The table lists energy above the bulk and band gap for 9 single layers that contain sulfur, calculated with PBE+D3(BJ) in VASP.

```
crystal        energy above the bulk (J/m²)  band gap (eV)
NbPtSnS6                               0.43            0.0
GaBiCS                                 0.30            1.7
HfW2MoSe4S4                            0.57            0.0
Nb3Se2S4                               0.55            0.0
Sn3TeSe3S2                             0.35            0.0
Hf3Se5S                                0.41            0.6
TiTaTe2S2                              0.54            0.0
Bi2Sb2TeSe3S2                          0.40            0.6
Bi2Sb2TeSe4S                           0.40            0.8
```

- The energy above the bulk is highest for HfW2MoSe4S4 and lowest for GaBiCS, at 0.57 J/m² and 0.30 J/m².
- In most cases a larger band gap comes with a lower energy above the bulk.
- Not every pair follows this. For Hf3Se5S the band gap is 0.6 eV, for Sn3TeSe3S2 it is 0.0 eV, yet the energy above the bulk of Hf3Se5S, at 0.41 J/m², is higher than the 0.35 J/m² of Sn3TeSe3S2.
- The 3 crystals that contain bismuth have a mean energy above the bulk of 0.37 J/m². The others average 0.47 J/m².